Listed below are the mean nearest-neighbour distance, bulk modulus, Young's modulus and formation energy of 14 crystals that contain scandium, as calculated with PBE in VASP 6.6.1.

\begin{tabular}{lrrrrr}
\hline
crystal & structure & mean nearest-neighbour distance (Å) & bulk modulus (GPa) & Young's modulus (GPa) & formation energy (eV/atom) \\
\hline
Cs2KScH6 & Fm-3m & 2.346 & 17.1 & 29.5 & -0.2891 \\
ScH2F & P4/mmm & 1.969 & 55.2 & 69.2 & -1.4318 \\
NaLiSc2Se4 & P4/mmm & 2.694 & 59.6 & 92.0 & -1.4225 \\
ScCuSeO & Pmm2 & 2.154 & 83.4 & 109.9 & -1.5716 \\
ScAuHg2 & Heusler & 2.982 & 87.2 & 42.8 & -0.3186 \\
Sc2SiGeO7 & Cm & 1.764 & 143.7 & 157.2 & -2.8505 \\
Sc2ZnO4 & spinel & 2.072 & 147.8 & 190.1 & -2.9168 \\
Sc4SeN3 & Pm-3m & 2.402 & 149.0 & 262.4 & -1.4069 \\
Sc2AlBiO6 & R3 & 2.021 & 158.0 & 170.0 & -2.7197 \\
YScIn2N4 & Pmm2 & 2.319 & 164.2 & 227.8 & -0.7272 \\
YScInN3 & P-3m1 & 2.339 & 169.6 & 265.5 & -1.0761 \\
YSc2N3 & I4/mmm & 2.233 & 177.4 & 324.8 & -1.7932 \\
Sc3In2N5 & C2/m & 2.257 & 182.3 & 276.6 & -0.9866 \\
Lu2Sc3N5 & Immm & 2.287 & 197.1 & 364.4 & -1.8812 \\
\hline
\end{tabular}

Crystals with a higher formation energy mostly have a larger mean nearest-neighbour distance as well, though the rule does not hold for every pair. Not every pair follows this. YScIn2N4 has a higher formation energy than NaLiSc2Se4, -0.7272 eV/atom against -1.4225 eV/atom, yet its mean nearest-neighbour distance is smaller: 2.319 Å against 2.694 Å.

In the comparison of ScH2F with Lu2Sc3N5, the tendency breaks down as well. The formation energy is higher for ScH2F (-1.4318 eV/atom) than for Lu2Sc3N5 (-1.8812 eV/atom), but the mean nearest-neighbour distance of ScH2F, 1.969 Å, is smaller than the 2.287 Å found for Lu2Sc3N5. The largest mean nearest-neighbour distance in the table belongs to ScAuHg2, at 2.982 Å, and the smallest to Sc2SiGeO7, at 1.764 Å. A close match in formation energy does not mean a close match in mean nearest-neighbour distance. ScH2F has -1.4318 eV/atom and NaLiSc2Se4 -1.4225 eV/atom, yet the mean nearest-neighbour distance is 1.969 Å for the one and 2.694 Å for the other.